We calculated the mean nearest-neighbour distance and density of 10 crystals that contain hafnium with PBE+D3(BJ) as implemented in VASP, and the values are collected in the table. Unlike the other columns, the mean atomic mass was derived from the chemical formula rather than from the calculations.

| crystal | structure | mean nearest-neighbour distance (Å) | density (g/cm³) | mean atomic mass (u) |
|---|---|---|---|---|
| HfSiO | P4/nmm | 2.218 | 9.6 | 74 |
| Hf3Ta2Se8S2 | Cm | 2.579 | 7.9 | 106 |
| Hf3Te3Se2S | Cm | 2.686 | 7.8 | 123 |
| HfSe2 | CdI2 type | 2.666 | 7.7 | 112 |
| Hf3Te2SeS3 | C2/m | 2.646 | 7.3 | 107 |
| HfSO | P-4m2 | 2.184 | 6.5 | 76 |
| HfSn3Se8 | P-3m1 | 2.700 | 6.4 | 97 |
| HfTiSe3S | Pm | 2.527 | 6.3 | 83 |
| HfCl3 | P-31m | 2.507 | 5.0 | 71 |
| ZrHfCl6 | P-31m | 2.515 | 3.9 | 60 |

Crystals with a higher mean atomic mass generally had a larger mean nearest-neighbour distance, although the trend was not strict. The trend was broken by HfSO and ZrHfCl6: although the mean atomic mass was higher for HfSO (76 u) than for ZrHfCl6 (60 u), the mean nearest-neighbour distance of HfSO was smaller, at 2.184 Å against 2.515 Å. Of the crystals in the table, HfSn3Se8 had the largest mean nearest-neighbour distance (2.700 Å) and HfSO the smallest mean nearest-neighbour distance (2.184 Å).